Table of band gaps for crystals of space group Cmmm

Calculated with LDA in FLEUR MaX-R8.1, the band gaps of 10 crystals of space group Cmmm are collected in the table below. Structures used here come from an earlier relaxation with PBEsol. Mean atomic masses in the table follow from the formulas and are not results of the calculations.

```
crystal   mean atomic mass (u)  band gap (eV)
Si3GeO8                     24           3.82
HfTiO4                      48           2.11
ZrSnO4                      46           2.07
Mg5ZnSe6                    55           0.54
NbSbO4                      46           0.37
FeCo                        57           0.00
FeNi2Sn3                    88           0.00
Fe9Pd2Pt                    76           0.00
CoW7                       168           0.00
Mn2Co3Pt                    80           0.00
```

A mean band gap of 2.09 eV is found for the 4 crystals that contain oxygen, against 0.09 eV for the others. As a rule, a larger band gap goes with a lower mean atomic mass in this table, though not in every case. One exception is HfTiO4: its band gap is larger than that of NbSbO4 (2.11 eV against 0.37 eV), yet its mean atomic mass is higher (48 u against 46 u).